## Computed effective electron mass, band gap and effective hole mass for crystals that contain sulfur

I calculated the effective electron mass, band gap and effective hole mass of 6 crystals that contain sulfur with HSE06+D3(BJ) in VASP and list the results in the table below. Before these calculations, I relaxed the crystal structures with a different method, r2SCAN+D3(BJ). The mean atomic mass is taken from the formula of each crystal and does not come from the computations.

| crystal | structure | electron mass (mₑ) | band gap (eV) | hole mass (mₑ) | mean atomic mass (u) |
|---|---|---|---|---|---|
| H16C11S2 | P-1 | 2.3 | 2.652 | 2.052 | 7.32 |
| SiS2 | P4_2/nmc | 0.4 | 2.596 | 0.883 | 30.74 |
| SiGeS4 | I4_1/a | 0.4 | 2.263 | 0.915 | 38.16 |
| Hg4Se3S | Pm | 0.3 | 1.852 | 0.655 | 133.92 |
| Sn4TeS7 | P3m1 | 0.4 | 1.479 | 0.512 | 68.91 |
| W2TeS3 | C2/m | 0.5 | 1.157 | 0.731 | 98.58 |

A larger band gap mostly goes along with a lower mean atomic mass in this set. An exception is found for Hg4Se3S and Sn4TeS7: the band gap of Hg4Se3S is larger (1.852 eV against 1.479 eV), yet its mean atomic mass is higher (133.92 u against 68.91 u). The band gap ranges from 1.157 eV for W2TeS3 to 2.652 eV for H16C11S2.